The table lists the degree of spin polarisation near the Fermi level, net spin moment per atom and density of states near the Fermi level of 7 crystals that contain manganese, calculated with revPBE in GPAW 26.7.0. Geometries were taken from a prior relaxation with PBE. The column for mean atomic mass is derived from the formula and does not depend on the calculations.

| crystal | structure | mean atomic mass (u) | degree of spin polarisation (%) | net moment per atom (μB) | DOS within 0.2 eV of the Fermi level (states/eV per atom) |
|---|---|---|---|---|---|
| NbMn2AlS6 | R3 | 42 | 86.8 | 0.602 | 0.3 |
| MnFe3B4 | Pm | 33 | 63.6 | 0.699 | 0.6 |
| Mn3AlC | Pm-3m | 41 | 41.7 | 0.787 | 0.7 |
| Mn6GaInC2 | P4/mmm | 54 | 41.4 | 0.977 | 0.7 |
| Mn2NiAuAs2 | R3m | 86 | 69.2 | 1.496 | 0.2 |
| Mn2NiAuBi2 | R3m | 131 | 57.4 | 1.498 | 0.2 |
| MnCo2Pd | P4mm | 70 | 48.2 | 1.844 | 0.7 |

A higher density of states near the Fermi level generally goes with a lower degree of spin polarisation near the Fermi level in this set. NbMn2AlS6 and Mn2NiAuBi2 depart from this tendency. NbMn2AlS6 has the higher density of states near the Fermi level (0.3 states/eV per atom against 0.2 states/eV per atom), yet its degree of spin polarisation near the Fermi level (86.8 %) is higher than that of Mn2NiAuBi2 (57.4 %). The lowest degree of spin polarisation near the Fermi level in the table is that of Mn6GaInC2 (41.4 %), and the highest degree of spin polarisation near the Fermi level is that of NbMn2AlS6 (86.8 %).